### Results for crystals that contain nitrogen, volume per atom and density

For 9 crystals that contain nitrogen I computed the volume per atom and density with CHGNet 0.3.0+D3(BJ) in the chgnet package, and the results are collected in the table below. Unlike the other columns, the mean atomic mass is simply worked out from the formula.

| crystal | structure | volume per atom (Å³) | mean atomic mass (u) | density (g/cm³) |
|---|---|---|---|---|
| Si3GeSeN4O | P1 | 13.2 | 30.79 | 3.88 |
| TaNb3N4 | Pmm2 | 10.8 | 64.46 | 9.89 |
| ScGa2N3 | P6_3mc | 12.4 | 37.74 | 5.07 |
| AlB5N6 | P-6m2 | 9.9 | 13.76 | 2.31 |
| GaIn3N4 | Pm | 14.5 | 58.78 | 6.72 |
| CaMg2N2 | P-3m1 | 12.9 | 23.34 | 3.01 |
| GaN | rock salt | 9.6 | 41.87 | 7.28 |
| ScAl4InN6 | Cm | 11.7 | 29.31 | 4.16 |
| Sc3InN4 | Pm-3m | 11.4 | 38.21 | 5.56 |

The volume per atom spans from 9.6 Å³ for GaN up to 14.5 Å³ for GaIn3N4. The volume per atom does not follow the density in any clear way in this set. Mean atomic mass divided by volume per atom gives the density. Working in u and Å³, the result is multiplied by 1.6605 to express it in g/cm³.